### Table of change in volume per atom, density of states near the Fermi level and substitution energy for hafnium-doped crystals

The table lists the change in volume per atom, density of states near the Fermi level and substitution energy of 9 hafnium-doped crystals, calculated with r2SCAN in VASP 6.6.1.

\begin{tabular}{lrrrrr}
\hline
crystal & crystal structure & defect & change in volume (\%) & DOS within 0.4 eV of the Fermi level (states/eV per atom) & substitution energy (eV) \\
\hline
TaV2 & cubic Laves & Hf-doped, cell of 24 atoms & 0.880 & 1.46 & 0.642 \\
TiCo2 & cubic Laves & Hf-doped, cell of 24 atoms & 1.259 & 1.31 & -0.199 \\
TiCr2 & cubic Laves & Hf-doped, cell of 24 atoms & 1.321 & 0.61 & 0.144 \\
UReB4 & Cmmm & Hf-doped, cell of 24 atoms & -1.435 & 0.54 & -0.044 \\
ScCo3B2 & P6/mmm & Hf-doped, cell of 36 atoms & -0.094 & 0.52 & -0.296 \\
TiPt3 & P6\_3/mmc & Hf-doped, cell of 32 atoms & 0.810 & 0.45 & -0.911 \\
ZrTi3N4 & Pm-3m & Hf-doped, cell of 32 atoms & -0.381 & 0.42 & -0.406 \\
TaNbC & P3m1 & Hf-doped, cell of 27 atoms & 0.663 & 0.34 & -0.249 \\
YCuAsP & P4/nmm & Hf-doped, cell of 32 atoms & -1.679 & 0.16 & 1.219 \\
\hline
\end{tabular}

A larger change in volume per atom is, as a rule, accompanied by a higher density of states near the Fermi level. The tendency does not hold for Hf-doped TaNbC and Hf-doped UReB4. Although the change in volume per atom of Hf-doped TaNbC, 0.663 %, is larger than that of Hf-doped UReB4, -1.435 %, its density of states near the Fermi level of 0.34 states/eV per atom is lower than the 0.54 states/eV per atom of Hf-doped UReB4. Hf-doped TiCr2 and Hf-doped TaV2 also break the tendency: Hf-doped TiCr2 has the larger change in volume per atom (1.321 % against 0.880 %), yet its density of states near the Fermi level is lower (0.61 states/eV per atom against 1.46 states/eV per atom). The highest density of states near the Fermi level in the table belongs to Hf-doped TaV2, at 1.46 states/eV per atom, and the lowest to Hf-doped YCuAsP, at 0.16 states/eV per atom. Only neutral defects are considered. Atoms removed or added are exchanged with the pure elements.